The rows hold 9 films with (100) faces. Their ionisation energy, minimum direct gap, surface energy and mean nearest-neighbour distance are calculated values, obtained with PBE+D3 in SIESTA.

```
crystal         crystal structure    film  ionisation energy (eV)  minimum direct gap (eV)  surface energy (J/m²)  mean nearest-neighbour distance (Å)
CaHgF4(100)                  Cmmm  10.9 Å                     7.6                     2.15                    0.6                                 2.26
CdSO4(100)                 Pmn2_1  13.2 Å                     7.4                     3.05                    0.6                                 1.64
AgP2(100)                  P2_1/c  11.3 Å                     3.8                     1.06                    0.7                                 2.30
AlGa4As4P(100)              I-4m2   4.0 Å                     5.2                     1.63                    0.7                                 2.41
NaZnP(100)                 P4/nmm  12.0 Å                     3.5                     0.86                    0.9                                 2.58
ZnSnO3(100)                  C2/m  12.6 Å                     6.1                     0.51                    1.0                                 1.99
MgPbO2(100)                P4/nmm   6.4 Å                     4.6                     1.43                    1.0                                 2.10
LaSbO4(100)                  Pbcn   8.1 Å                     6.4                     2.14                    1.4                                 2.07
SiGeO4(100)                  Cmmm   9.2 Å                     7.7                     1.97                    1.6                                 1.79
```

Sort the rows by ionisation energy, and the minimum direct gap mostly rises along with it. One exception is ZnSnO3(100). Its ionisation energy is higher than that of AgP2(100), 6.1 eV against 3.8 eV. Yet its minimum direct gap is smaller, 0.51 eV against 1.06 eV. A further exception: SiGeO4(100) has a higher ionisation energy than CdSO4(100) (7.7 eV vs. 7.4 eV), but its minimum direct gap is smaller (1.97 eV vs. 3.05 eV). At the top for minimum direct gap stands CdSO4(100), with 3.05 eV. At the bottom stands ZnSnO3(100), with 0.51 eV.